## Lattice parameter a, lattice parameter b and density of states near the Fermi level for a set of crystals of space group Immm that contain nitrogen

Listed are 14 crystals of space group Immm that contain nitrogen and their lattice parameter a, lattice parameter b and density of states near the Fermi level. The calculations used PBEsol and were carried out in Quantum ESPRESSO 7.5.

```json
[
  {"crystal": "Zr3Hf2C2N3", "a (Å)": 3.244, "b (Å)": 4.5636, "DOS within 0.2 eV of the Fermi level (states/eV per atom)": 0.2},
  {"crystal": "Zr2Hf3CN4", "a (Å)": 3.211, "b (Å)": 4.5385, "DOS within 0.2 eV of the Fermi level (states/eV per atom)": 0.3},
  {"crystal": "Zr4HfN5", "a (Å)": 3.207, "b (Å)": 4.5386, "DOS within 0.2 eV of the Fermi level (states/eV per atom)": 0.3},
  {"crystal": "Zr2HfN3", "a (Å)": 3.205, "b (Å)": 4.5307, "DOS within 0.2 eV of the Fermi level (states/eV per atom)": 0.3},
  {"crystal": "Zr2Hf3N5", "a (Å)": 3.191, "b (Å)": 4.5167, "DOS within 0.2 eV of the Fermi level (states/eV per atom)": 0.3},
  {"crystal": "Hf2TiN3", "a (Å)": 3.128, "b (Å)": 4.4174, "DOS within 0.2 eV of the Fermi level (states/eV per atom)": 0.4},
  {"crystal": "Zr2HfTi2N5", "a (Å)": 3.120, "b (Å)": 4.4252, "DOS within 0.2 eV of the Fermi level (states/eV per atom)": 0.4},
  {"crystal": "Zr2Ti2NbN5", "a (Å)": 3.099, "b (Å)": 4.4057, "DOS within 0.2 eV of the Fermi level (states/eV per atom)": 0.4},
  {"crystal": "ZrTi2N3", "a (Å)": 3.059, "b (Å)": 4.3499, "DOS within 0.2 eV of the Fermi level (states/eV per atom)": 0.4},
  {"crystal": "NbCr2N3", "a (Å)": 3.009, "b (Å)": 4.1924, "DOS within 0.2 eV of the Fermi level (states/eV per atom)": 0.3},
  {"crystal": "Ti3CN2", "a (Å)": 2.992, "b (Å)": 4.2274, "DOS within 0.2 eV of the Fermi level (states/eV per atom)": 0.4},
  {"crystal": "HfTi2V2N5", "a (Å)": 2.985, "b (Å)": 4.2318, "DOS within 0.2 eV of the Fermi level (states/eV per atom)": 0.6},
  {"crystal": "Ti2VCN2", "a (Å)": 2.968, "b (Å)": 4.1505, "DOS within 0.2 eV of the Fermi level (states/eV per atom)": 0.4},
  {"crystal": "HfV4N5", "a (Å)": 2.959, "b (Å)": 4.1716, "DOS within 0.2 eV of the Fermi level (states/eV per atom)": 0.7}
]
```

At one end of the lattice parameter a column stands Zr3Hf2C2N3 with 3.244 Å. At the other end stands HfV4N5 with 2.959 Å. There is a broad trend in the table. A larger lattice parameter a tends to go with a larger lattice parameter b, though not in every case. Not every crystal fits. NbCr2N3 has the larger lattice parameter a (3.009 Å, against 2.985 Å for HfTi2V2N5) but the smaller lattice parameter b (4.1924 Å, against 4.2318 Å).